**Distance to the site's neighbours, density of states near the Fermi level and change in volume per atom: values for point defects in crystals that contain tellurium**

Listed here are 12 point defects in crystals that contain tellurium with their distance to the site's neighbours, density of states near the Fermi level and change in volume per atom. The values were calculated with PBEsol, using the unnamed plane-wave code.

| crystal | crystal structure | defect | mean distance to neighbours (Å) | DOS within 0.4 eV of the Fermi level (states/eV per atom) | change in volume (%) |
|---|---|---|---|---|---|
| AlAgTe2 | Pm | Ni-doped, cell of 32 atoms | 2.48 | 0.449 | -1.829 |
| GaIn3Te4 | P-1 | Zn-doped, cell of 32 atoms | 2.91 | 0.383 | -1.569 |
| Pt3Te4 | R-3m | S-doped, cell of 28 atoms | 2.48 | 0.334 | -1.148 |
| Hf5Te4 | I4/m | Se-doped, cell of 27 atoms | 2.78 | 0.549 | -1.031 |
| GeSn2Te4 | P-1 | Al-doped, cell of 35 atoms | 2.86 | 0.369 | -1.017 |
| ZrSn3Te8 | R-3m | 6.25% As | 2.73 | 0.583 | -0.931 |
| PdTe | NiAs type | Br-doped, cell of 32 atoms | 2.86 | 0.525 | -0.180 |
| In4Te3 | R-3m | 8.33% Cl | 3.14 | 0.414 | 0.355 |
| Mg4CdTe4Se | R-3m | Bi-doped, cell of 30 atoms | 3.03 | 0.181 | 0.535 |
| GaCuTe2 | R3m | Pd-doped, cell of 28 atoms | 2.58 | 0.243 | 0.563 |
| PdTe2 | CdI2 type | 8.33% I | 2.77 | 0.490 | 1.188 |
| Mn2CrTe3 | C2/m | In-doped, cell of 24 atoms | 2.98 | 0.582 | 5.053 |

Of the crystals listed, ZrSn3Te8 with 6.25% As has the highest density of states near the Fermi level, at 0.583 states/eV per atom, and Bi-doped Mg4CdTe4Se the lowest, at 0.181 states/eV per atom. The values give no sign of a systematic link between the change in volume per atom and the density of states near the Fermi level. Close agreement in change in volume per atom between Se-doped Hf5Te4 and Al-doped GeSn2Te4 (-1.031 % against -1.017 %) is not matched in density of states near the Fermi level, where the values are 0.549 states/eV per atom and 0.369 states/eV per atom.